**Crystals of space group P4/mmm, calculated mean nearest-neighbour distance and formation energy**

Calculations with PBEsol in GPAW gave the mean nearest-neighbour distance and formation energy shown here. The set covers 14 crystals of space group P4/mmm. The column of mean atomic mass needs no calculation. The formula fixes it.

| crystal | mean atomic mass (u) | mean nearest-neighbour distance (Å) | formation energy (eV/atom) |
|---|---|---|---|
| ZnPbBi2 | 172.63 | 3.1949 | 0.1353 |
| CoPtSn4 | 121.48 | 2.6885 | -0.3141 |
| Ti3Zn5 | 58.81 | 2.6881 | -0.2031 |
| AlPt | 111.03 | 2.6631 | -0.9214 |
| Ti2TaRu3 | 96.65 | 2.6561 | -0.5996 |
| Fe6PdPt | 79.57 | 2.6016 | 0.0286 |
| Al6RhIr5 | 102.16 | 2.5857 | -0.9349 |
| MnFe2Sn | 71.33 | 2.5545 | 0.0875 |
| CaCuS2 | 41.94 | 2.4459 | -1.0456 |
| CaMg2AsN | 35.52 | 2.3415 | -0.8889 |
| TaNbP8 | 52.16 | 2.2937 | -0.3212 |
| Ba2ZrPbO6 | 66.91 | 2.2687 | -2.5844 |
| TiTaC2 | 63.21 | 2.1829 | -0.8485 |
| ScTaSn2O6 | 55.93 | 2.1278 | -2.2820 |

A larger mean nearest-neighbour distance usually goes with a higher mean atomic mass in this table. Not all pairs follow the trend. Ti3Zn5 has a larger mean nearest-neighbour distance than Al6RhIr5 (2.6881 Å vs. 2.5857 Å). Its mean atomic mass is lower, though: 58.81 u vs. 102.16 u.